**Calculated electron affinity and minimum direct gap for films that contain gallium**

This covers 15 films that contain gallium. The electron affinity and minimum direct gap in the table were all obtained from PBEsol calculations in VASP.

| crystal | crystal structure | film | electron affinity (eV) | minimum direct gap (eV) |
|---|---|---|---|---|
| Al3Ga2AsP4(010) | Cm | 3.9 Å | 3.837 | 2.1 |
| GaIn2AsP2(11-20) | P3m1 | 4.1 Å | 3.687 | 1.9 |
| Al2Ga2SbAs3(11-20) | R3m | 4.1 Å | 3.760 | 1.6 |
| Al3GaSb3P(010) | Cm | 4.2 Å | 3.795 | 1.6 |
| Al2Ga2InP5(11-20) | R3m | 7.8 Å | 4.268 | 1.5 |
| GaAs(11-20) | wurtzite | 8.0 Å | 3.857 | 1.5 |
| GaAlP2(11-20) | R3m | 9.6 Å | 4.635 | 1.4 |
| Ga3InSb2AsP(010) | Cm | 8.4 Å | 3.992 | 1.2 |
| GaAlAs2(11-20) | R3m | 10.1 Å | 4.463 | 1.1 |
| GaInBP3(11-20) | P3m1 | 7.5 Å | 4.269 | 1.0 |
| Al2GaInSb2P2(010) | Cm | 8.3 Å | 3.873 | 1.0 |
| Sc3Ga2N5(001) | C2/m | 9.8 Å | 4.342 | 0.9 |
| Ga3In2As4P(100) | I-4m2 | 6.1 Å | 4.756 | 0.7 |
| GaSb(110) | zinc blende | 13.0 Å | 4.113 | 0.7 |
| Ga3SbAsP(11-20) | P3m1 | 6.1 Å | 4.849 | 0.3 |

The electron affinity and the minimum direct gap tend to move in opposite directions here. Where the electron affinity is larger, the minimum direct gap is usually smaller. One exception is GaAlP2(11-20) compared with GaSb(110): the electron affinity of GaAlP2(11-20) is larger (4.635 eV against 4.113 eV), but its minimum direct gap is larger, at 1.4 eV against 0.7 eV.